## Comparing formation energy, volume per atom and density across crystals that contain antimony

We use MACE with MACE-MPA-0+D3(BJ) to calculate the formation energy, volume per atom and density of 10 crystals that contain antimony. The table shows the results. The column for mean atomic mass needs no calculation, since the formula alone determines it.

| crystal | structure | formation energy (eV/atom) | mean atomic mass (u) | volume per atom (Å³) | density (g/cm³) |
|---|---|---|---|---|---|
| Sb2Te3 | R-3m | -0.14 | 125 | 31.53 | 6.598 |
| GeSbTe3 | R-3 | -0.08 | 115 | 31.07 | 6.170 |
| Sb2Te2Se | R-3m | -0.21 | 116 | 29.82 | 6.433 |
| Al2GaSb3 | P3m1 | -0.10 | 81 | 28.85 | 4.690 |
| NaLi2Sb | P6_3mc | -0.55 | 40 | 21.49 | 3.065 |
| NbSbO4 | Pnna | -2.26 | 46 | 14.13 | 5.460 |
| LiInBi7SbTe14 | Pm | -0.30 | 146 | 32.33 | 7.475 |
| Sb2O3 | Fd-3m | -1.52 | 58 | 17.58 | 5.507 |
| Sb2SeS2 | Pnma | -0.35 | 77 | 25.13 | 5.109 |
| MgSiSb2 | Pna2_1 | 0.02 | 74 | 29.91 | 4.107 |

As a rule, the table shows a larger volume per atom for crystals whose formation energy is higher. Compared with LiInBi7SbTe14, Al2GaSb3 goes against the trend. It has a higher formation energy, -0.10 eV/atom instead of -0.30 eV/atom, and still its volume per atom of 28.85 Å³ is smaller than the 32.33 Å³ of LiInBi7SbTe14. At 0.02 eV/atom, the formation energy of MgSiSb2 is the highest formation energy in the table. The lowest formation energy belongs to NbSbO4, with -2.26 eV/atom.